# Computed density and mean nearest-neighbour distance for a set of crystals that contain nitrogen

The table below lists the density and mean nearest-neighbour distance of 7 crystals that contain nitrogen, calculated with PBE in the unnamed code. Unlike the other columns, the mean atomic mass requires no calculation, as it is fixed by the formula.

```
crystal            density (g/cm³)  mean nearest-neighbour distance (Å)  mean atomic mass (u)
ZrSi2Ge2SnN8 (Pm)             4.63                               1.8297                  37.4
TaAlN2O (Cc)                  5.05                               1.8376                  50.4
ScAlN2 (Pmc2_1)               3.36                               1.9476                  25.0
AlW3Mo2N6 (Cm)               11.81                               2.0999                  71.2
TaWMo2CN3 (P3m1)             12.14                               2.1706                  76.3
YSc2GaN4 (I4/mmm)             5.25                               2.1931                  38.1
Hf5TiN6 (P-3m1)              12.41                               2.2454                  85.4
```

- As a rule, though not in every case, the mean nearest-neighbour distance is larger where the density is higher.
- Compare ZrSi2Ge2SnN8 with ScAlN2: the former has the higher density, at 4.63 g/cm³ against 3.36 g/cm³, but its mean nearest-neighbour distance of 1.8297 Å is smaller than the 1.9476 Å of ScAlN2.
- The largest mean nearest-neighbour distance in the table belongs to Hf5TiN6, at 2.2454 Å, and the smallest to ZrSi2Ge2SnN8, at 1.8297 Å.